The following 20 crystals that contain oxygen were calculated with SCAN in VASP 6.6.1. The table gives their minimum direct gap and density.

| crystal | structure | minimum direct gap (eV) | density (g/cm³) |
|---|---|---|---|
| SiO2 | P6_322 | 6.2 | 2.1 |
| La2ScAlO6 | R-3 | 5.0 | 6.2 |
| CaWO4 | I4_1/a | 4.5 | 6.2 |
| LuAlO3 | R3m | 4.5 | 7.4 |
| LaLuAl2O6 | P-3m1 | 4.3 | 6.3 |
| ZrO2 | fluorite | 4.3 | 6.2 |
| BaZr2PbO6 | Amm2 | 4.2 | 7.0 |
| HfSO | P2_13 | 4.0 | 8.4 |
| LiNbO3 | R3c | 3.9 | 4.6 |
| NaNO3 | R-3c | 3.8 | 2.4 |
| ScAlBi2O6 | R3 | 3.3 | 7.9 |
| CaTiO3 | P4mm | 3.2 | 3.9 |
| Nb2Pb4O9 | P-3m1 | 2.9 | 8.1 |
| LuNbO4 | Cmmm | 2.8 | 7.2 |
| LaAl2InO6 | R32 | 2.5 | 6.4 |
| Sc2AlBiO6 | P-6m2 | 2.4 | 5.4 |
| HfSiO4 | Cmmm | 2.4 | 7.5 |
| Cs6Br4O | R-3c | 2.2 | 4.0 |
| CaTiAl2O6 | P4/mmm | 1.0 | 4.2 |
| Ag2O | Pn-3m | 0.2 | 7.3 |

In this set, the minimum direct gap does not follow the density in any clear way.